Consider the following 12 crystals that contain tellurium. Their minimum direct gap and formation energy were calculated using GPAW at the PBE+D3(BJ) level, and the results are given in the table. The mean atomic mass listed here is fixed by the formula and is not part of the computed data.

```json
[
  {"crystal": "Be4TeO7", "structure": "F-43m", "mean atomic mass (u)": 22.97, "minimum direct gap (eV)": 1.53, "formation energy (eV/atom)": -2.1653},
  {"crystal": "YInTe2Cl2", "structure": "Pc", "mean atomic mass (u)": 88.30, "minimum direct gap (eV)": 1.64, "formation energy (eV/atom)": -1.2817},
  {"crystal": "CrTeO6", "structure": "Pm", "mean atomic mass (u)": 34.45, "minimum direct gap (eV)": 1.18, "formation energy (eV/atom)": -1.0721},
  {"crystal": "Y2Bi2Te3Se3", "structure": "Cm", "mean atomic mass (u)": 121.55, "minimum direct gap (eV)": 0.89, "formation energy (eV/atom)": -1.0113},
  {"crystal": "Sc2Sb2Te3S3", "structure": "C2/m", "mean atomic mass (u)": 81.24, "minimum direct gap (eV)": 0.23, "formation energy (eV/atom)": -0.8717},
  {"crystal": "W4TeSe7", "structure": "Cm", "mean atomic mass (u)": 117.98, "minimum direct gap (eV)": 1.11, "formation energy (eV/atom)": -0.4938},
  {"crystal": "ZnCdTeSe", "structure": "Pmm2", "mean atomic mass (u)": 96.09, "minimum direct gap (eV)": 0.61, "formation energy (eV/atom)": -0.4592},
  {"crystal": "BiTeI", "structure": "P2_1/c", "mean atomic mass (u)": 154.49, "minimum direct gap (eV)": 1.08, "formation energy (eV/atom)": -0.4406},
  {"crystal": "ScBiSb2Te6", "structure": "Pm", "mean atomic mass (u)": 126.31, "minimum direct gap (eV)": 0.55, "formation energy (eV/atom)": -0.4074},
  {"crystal": "Bi3SbTe5Se", "structure": "Pm", "mean atomic mass (u)": 146.57, "minimum direct gap (eV)": 0.23, "formation energy (eV/atom)": -0.2111},
  {"crystal": "Sb4AsTe4Br", "structure": "Cm", "mean atomic mass (u)": 115.23, "minimum direct gap (eV)": 0.25, "formation energy (eV/atom)": -0.1334},
  {"crystal": "As2Te3", "structure": "C2/m", "mean atomic mass (u)": 106.53, "minimum direct gap (eV)": 0.44, "formation energy (eV/atom)": -0.0140}
]
```

Splitting the table, the mean minimum direct gap is 0.32 eV for the 4 crystals that contain antimony and 1.06 eV for the remaining ones. Crystals with a larger minimum direct gap tend, on the whole, to have a lower formation energy. Compare ScBiSb2Te6 with Sc2Sb2Te3S3: ScBiSb2Te6 has the larger minimum direct gap, 0.55 eV as against 0.23 eV, and yet its formation energy (−0.4074 eV/atom) is higher than that of Sc2Sb2Te3S3 (−0.8717 eV/atom).